For 9 point defects in crystals that contain carbon I calculated the distance to the site's neighbours and substitution energy with PET-MAD-S 1.6+D3(BJ), running the calculations in UPET 0.3.1. The table lists the results.

```
crystal,crystal structure,defect,mean distance to neighbours (Å),substitution energy (eV)
HfTiSi2C4,P3m1,"In-doped, cell of 32 atoms",2.1873,2.7
Si3SnC4,P3m1,"Ge-doped, cell of 32 atoms",1.9864,1.2
Si5Ge3C2,C2,"Sn-doped, cell of 30 atoms",2.2049,0.4
Si4SnC5,P3m1,"P-doped, cell of 40 atoms",2.1598,0.7
ScAl3C3,P6_3/mmc,"Sn-doped, cell of 56 atoms",2.1565,2.2
Si5Ge2SnC4,R3,"As-doped, cell of 24 atoms",2.3388,-0.6
SiC,P6_3mc,"P-doped, cell of 32 atoms",2.1284,1.8
C,diamond,"Si-doped, cell of 54 atoms",1.7171,4.3
Al2CS,R3m,"P-doped, cell of 28 atoms",2.3292,-1.1
```

In this table Si-doped C reaches the highest substitution energy, 4.3 eV, while P-doped Al2CS has the lowest substitution energy, -1.1 eV. Most crystals with a larger distance to the site's neighbours come out with a lower substitution energy. Compare In-doped HfTiSi2C4 with Ge-doped Si3SnC4. With 2.1873 Å against 1.9864 Å, In-doped HfTiSi2C4 has a larger distance to the site's neighbours, yet its substitution energy of 2.7 eV is higher than the 1.2 eV of Ge-doped Si3SnC4. Although In-doped HfTiSi2C4 (2.1873 Å) and Sn-doped Si5Ge3C2 (2.2049 Å) are close in distance to the site's neighbours, their substitution energy differs clearly, with 2.7 eV for In-doped HfTiSi2C4 against 0.4 eV for Sn-doped Si5Ge3C2.